**Computed band gaps of selected crystals that contain magnesium**

This table holds calculated band gaps for 11 crystals that contain magnesium. The calculations used HSE06@PBE as implemented in GPAW. All structures had been relaxed with PBE prior to the calculations. The column of mean atomic mass comes from the chemical formula alone.

```
crystal       structure  band gap (eV)  mean atomic mass (u)
Mg3Zn2CdTe6        P3m1          1.784                  90.1
MgSiO3           P2_1/c          6.498                  20.1
Mg3ZnSe4             Cm          2.913                  56.8
LiMgF3             Cmcm          9.278                  17.6
Mg2Zn2TeSeS2         Pm          1.817                  56.3
Mg2Zn2SeS3           Pm          2.949                  44.3
Mg2Cd2Te3Se        Pmm2          1.895                  91.9
RbKMg2F6          Fm-3m          9.129                  28.7
MgO              P6_3mc          5.060                  20.2
SrMgF4           P4/mmm          7.816                  31.3
MgZnTe2           P-4m2          2.245                  86.2
```

Where the band gap is larger, the mean atomic mass is usually lower. One case against the trend: for RbKMg2F6 the band gap is 9.129 eV and the mean atomic mass is 28.7 u, for MgSiO3 the band gap is 6.498 eV and the mean atomic mass is 20.1 u. The larger band gap here comes with the higher mean atomic mass.